# Calculated band gap, density and lattice parameter a for crystals with the cubic perovskite structure

Unnamed-code calculations with r2SCAN gave the band gap, density and lattice parameter a of the 9 crystals with the cubic perovskite structure set out in the table. Mean atomic masses are worked out from the formulae alone and are not part of the computed results.

```
crystal	band gap (eV)	density (g/cm³)	mean atomic mass (u)	a (Å)
ScAlO3	1.819	4.238	24	3.6086
YAlO3	3.412	5.454	33	3.6816
LaAlO3	4.018	6.540	43	3.7870
LaScO3	3.290	5.803	46	4.0484
CaNiF3	0.000	3.863	31	4.0608
KMnF3	3.315	3.443	30	4.1761
CsMgF3	7.994	4.823	43	4.1937
CaNiCl3	0.000	3.351	41	4.6669
CsGeI3	0.576	4.669	117	5.9298
```

On the whole, crystals with a larger band gap also have a higher density. The tendency is not without exceptions. KMnF3 goes against this: its band gap is larger than that of CsGeI3 (3.315 eV against 0.576 eV), yet its density is lower (3.443 g/cm³ against 4.669 g/cm³). Likewise for CsMgF3 and LaScO3, where CsMgF3 has the larger band gap of the two at 7.994 eV (against 3.290 eV for LaScO3) but a density of 4.823 g/cm³, which is lower than the 5.803 g/cm³ found for LaScO3. Band gap hardly separates LaScO3 from KMnF3 (3.290 eV and 3.315 eV), whereas density does so clearly (5.803 g/cm³ and 3.443 g/cm³). The highest density in the table belongs to LaAlO3 (6.540 g/cm³), and the lowest to CaNiCl3 (3.351 g/cm³).